Results for films that contain oxygen: band gap, electron affinity and ionisation energy

The table lists the band gap, electron affinity and ionisation energy of 11 films that contain oxygen, calculated with PBE+D3(BJ) in VASP 6.6.1. These calculations were performed on structures previously relaxed with PBEsol.

| crystal | crystal structure | film | band gap (eV) | electron affinity (eV) | ionisation energy (eV) |
|---|---|---|---|---|---|
| Bi2O3(0001) | R-3c | 6.9 Å | 2.131 | 1.8 | 3.97 |
| Cu2O(111) | Pn-3m | 9.8 Å | 0.550 | 4.3 | 4.81 |
| Ag2O(111) | Pn-3m | 10.9 Å | 0.412 | 4.5 | 4.95 |
| ZnO(001) | rock salt | 10.7 Å | 0.803 | 4.3 | 5.06 |
| Bi2SO2(101) | I4/mmm | 3.6 Å | 1.865 | 3.3 | 5.13 |
| SrMgO2(001) | Pnma | 16.3 Å | 2.862 | 2.6 | 5.47 |
| Li2AlGaO4(010) | C2/m | 7.1 Å | 2.685 | 3.1 | 5.78 |
| SiGeN2O(100) | P2_1 | 9.6 Å | 2.823 | 3.9 | 6.77 |
| MgZnGe3O8(100) | – | 10 Å, Zn at the surface | 3.135 | 3.6 | 6.78 |
| BeO(001) | P4_2/mnm | 12.1 Å | 5.518 | 1.5 | 6.98 |
| GeO2(0001) | P3_221 | 5.7 Å | 1.895 | 6.2 | 8.09 |

Crystals with a larger band gap generally had a smaller electron affinity, although the trend was not strict. The trend was broken by MgZnGe3O8(100) and Bi2O3(0001): although the band gap was larger for MgZnGe3O8(100) (3.135 eV) than for Bi2O3(0001) (2.131 eV), the electron affinity of MgZnGe3O8(100) was larger, at 3.6 eV against 1.8 eV.

Although the band gap of Bi2SO2(101) (1.865 eV) was close to that of GeO2(0001) (1.895 eV), the electron affinity differed markedly, at 3.3 eV against 6.2 eV. The largest electron affinity in the set belonged to GeO2(0001), at 6.2 eV, while BeO(001) had the smallest electron affinity, at 1.5 eV.